## Debye temperature and maximum zone-centre phonon frequency without LO shift of crystals of space group Cm

This page collects 16 crystals of space group Cm together with their Debye temperature and maximum zone-centre phonon frequency without LO shift, which we calculated with SevenNet-l3i5+D3(BJ) using SevenNet. While the other values are calculated, the mean atomic mass is read off from the composition given by the formula.

```
crystal,mean atomic mass (u),elastic Debye temperature (K),"max. phonon at Γ, no LO shift (cm⁻¹)"
Bi2Sb4Te8Se,134,160.3,164.52
MgCd2HgSe4,96,163.4,271.53
Zn3CdHg2S6,75,214.0,315.11
MgZn3Se4,67,224.7,304.33
AlIn4As4P,82,248.8,375.45
KPTeH2O3,31,251.4,2434.12
In2Cd3SnO8,58,267.2,660.77
AlInS3,48,316.7,431.66
Mg3Cd3Se2S4,58,329.0,274.52
Al3Ga5As4P4,53,346.2,426.67
SnSiO3,39,382.2,1043.16
Y3AlGa2N6,43,385.6,668.00
ScInO3,42,388.1,637.46
AlInO3,38,486.4,759.29
Al3InO6,29,610.3,796.65
Al2GaB3N6,20,753.8,1293.74
```

The Debye temperature ranges from 160.3 K for Bi2Sb4Te8Se up to 753.8 K for Al2GaB3N6. As a rule of thumb for this table, a higher Debye temperature goes along with a lower mean atomic mass, though not in every case. One exception to this is Al3Ga5As4P4, which has a higher Debye temperature than KPTeH2O3 (346.2 K against 251.4 K), yet its mean atomic mass of 53 u is higher than the 31 u of KPTeH2O3. For the 7 crystals that contain aluminium, the Debye temperature averages 449.7 K, whereas the other crystals come to 264.5 K on average. Although the Debye temperature of AlIn4As4P (248.8 K) is almost equal to that of KPTeH2O3 (251.4 K), the two crystals differ markedly in mean atomic mass: 82 u against 31 u.